Crystals of space group C2 and their effective electron mass and mean nearest-neighbour distance

The table lists effective electron mass and mean nearest-neighbour distance for 10 crystals of space group C2. All values were calculated with PBEsol in GPAW.

| crystal | electron mass (mₑ) | mean nearest-neighbour distance (Å) |
|---|---|---|
| AuAsP2S7 | 0.5 | 2.0882 |
| Li6HS2I | 0.5 | 2.2047 |
| Al2In2SeS5 | 0.1 | 2.4550 |
| Rb2NaTi2AgO6 | 0.9 | 2.0819 |
| ZrSi2GeO8 | 0.7 | 1.6732 |
| V2ZnO6 | 3.3 | 1.7348 |
| GaIn3Cd2S8 | 0.2 | 2.3979 |
| CsCdI2Br | 0.4 | 3.0541 |
| KInP2S7 | 1.3 | 2.2059 |
| Al2In2Se3S3 | 0.1 | 2.4699 |

At the top of the range in mean nearest-neighbour distance stands CsCdI2Br with 3.0541 Å. At the bottom stands ZrSi2GeO8 with 1.6732 Å. Crystals with a larger mean nearest-neighbour distance mostly have a smaller effective electron mass. Compare CsCdI2Br with Al2In2SeS5. CsCdI2Br has the larger mean nearest-neighbour distance, 3.0541 Å against 2.4550 Å, and still its effective electron mass of 0.4 mₑ is larger than the 0.1 mₑ of Al2In2SeS5. KInP2S7 and AuAsP2S7 are another exception. KInP2S7 has the larger mean nearest-neighbour distance (2.2059 Å against 2.0882 Å), yet its effective electron mass is larger, at 1.3 mₑ compared with 0.5 mₑ.